**Computed elastic constant C13, elastic constant C11 and lattice parameter a for crystals of space group I-42m that contain tin**

Calculated values, PET-MAD-S 1.6 in UPET 0.3.1: elastic constant C13, elastic constant C11 and lattice parameter a for 6 crystals of space group I-42m that contain tin, one row per crystal. The mean atomic mass is not a result of the calculations. It follows from the formula.

```json
[
  {"crystal": "Si7Sn", "mean atomic mass (u)": 39.41, "C13 (GPa)": 55.8, "C11 (GPa)": 126.59, "a (Å)": 5.5856},
  {"crystal": "Na2SrSnS4", "mean atomic mass (u)": 47.57, "C13 (GPa)": 18.1, "C11 (GPa)": 64.89, "a (Å)": 7.3045},
  {"crystal": "Cu2ZnSnS4", "mean atomic mass (u)": 54.93, "C13 (GPa)": 60.7, "C11 (GPa)": 93.59, "a (Å)": 5.4017},
  {"crystal": "BeAg2SnS4", "mean atomic mass (u)": 58.96, "C13 (GPa)": 48.5, "C11 (GPa)": 74.51, "a (Å)": 5.2445},
  {"crystal": "BeAg2SnSe4", "mean atomic mass (u)": 82.42, "C13 (GPa)": 42.7, "C11 (GPa)": 63.76, "a (Å)": 5.5448},
  {"crystal": "Ag2HgSnSe4", "mean atomic mass (u)": 106.37, "C13 (GPa)": 43.6, "C11 (GPa)": 53.55, "a (Å)": 6.0199}
]
```

On the whole the elastic constant C13 goes up with the elastic constant C11, with some exceptions. Na2SrSnS4 and Ag2HgSnSe4 do not fit the trend: elastic constant C11 64.89 GPa against 53.55 GPa, yet elastic constant C13 18.1 GPa against 43.6 GPa, so the elastic constant C13 of Na2SrSnS4 is lower. For Na2SrSnS4 and BeAg2SnSe4 the elastic constant C11 is almost the same (64.89 GPa, 63.76 GPa). The elastic constant C13 is not: 18.1 GPa for Na2SrSnS4, 42.7 GPa for BeAg2SnSe4.